Shear modulus and longitudinal speed of sound in crystals of space group Pm-3m

I ran PBEsol calculations in GPAW for 15 crystals of space group Pm-3m, and the table collects the resulting shear modulus and longitudinal speed of sound. Unlike the other values, the mean atomic mass comes straight from the chemical formula.

```
crystal   mean atomic mass (u)  shear modulus (GPa)  longitudinal speed of sound (km/s)
SrB6                        22                  112                                 9.3
Ti3TaC4                     47                  210                                 8.7
Zr3TiN4                     47                  164                                 8.4
Sc3SnC                      53                   88                                 6.8
Ca4SeO3                     36                   58                                 6.8
Mg8Si3Sn                    33                   39                                 6.5
Sc3InB                      52                   58                                 6.1
Al4As3P                     45                   32                                 5.6
KNa3H4                      14                   17                                 5.4
Mg8SiSn3                    48                   30                                 5.1
Y3PbC                       97                   65                                 4.9
Ba3GeS4                     77                   26                                 4.4
SrPb3F8                     72                   26                                 3.9
Ba3GeSe4                   100                   22                                 3.8
CsAg3Cl4                    75                    9                                 3.1
```

Crystals with a higher longitudinal speed of sound mostly turn out to have a higher shear modulus as well. Mg8Si3Sn and Y3PbC break the pattern. With 6.5 km/s, Mg8Si3Sn has the higher longitudinal speed of sound (against 4.9 km/s for Y3PbC), while its shear modulus of 39 GPa is lower than the 65 GPa of Y3PbC.